Listed are 7 crystals of space group R3c and their minimum direct gaps. The calculations used HSE06@PBE and were carried out in GPAW. Relaxation of the structures was done earlier, using PBEsol. The mean atomic mass is taken from the formula of each crystal. It is not a result of the calculations.

```
crystal,mean atomic mass (u),minimum direct gap (eV)
ZnSiO3,28.3,5.7
LiNbO3,29.6,5.5
GaBiO3,65.3,4.6
ZnGeO3,37.2,3.5
ZnSnO3,46.4,3.1
AlBiSe3,94.6,1.8
NbAgS3,59.4,1.2
```

The minimum direct gap ranges from 1.2 eV for NbAgS3 to 5.7 eV for ZnSiO3. Crystals with a larger minimum direct gap tend to have a lower mean atomic mass. Not every crystal fits. GaBiO3 has the larger minimum direct gap (4.6 eV, against 3.1 eV for ZnSnO3) but the higher mean atomic mass (65.3 u, against 46.4 u). Replacing one element by the next one down its group lowers the minimum direct gap each time: ZnSiO3 5.7 eV, ZnGeO3 3.5 eV, ZnSnO3 3.1 eV.